The following table gives calculated maximum atomic spin moments for 9 crystals that contain ruthenium. The calculations used PBEsol as implemented in Quantum ESPRESSO 7.5. The crystal structures were relaxed beforehand with PBE. Mean atomic masses in the table follow from the formulas and are not outputs of the calculations.

| crystal | structure | mean atomic mass (u) | max. spin moment of an atom (μB) |
|---|---|---|---|
| Na2RuO3 | C2/m | 32.5 | 1.10 |
| SrRuO3 | I4/mcm | 47.3 | 0.93 |
| Fe2Ru | Fmmm | 70.9 | 2.63 |
| Sr2TiRuO6 | P4/mbm | 42.0 | 0.78 |
| Cu2Ru | antifluorite | 76.1 | 1.27 |
| Li4IrRuO6 | C2 | 34.8 | 1.29 |
| NiRu | P3m1 | 79.9 | 0.33 |
| Sr2ZrRuO6 | I4/m | 46.4 | 1.08 |
| Ag2Ru | antifluorite | 105.6 | 1.62 |

The maximum atomic spin moment does not follow the mean atomic mass in any evident manner here. The maximum atomic spin moment is largest for Fe2Ru, with 2.63 μB, and smallest for NiRu, with 0.33 μB.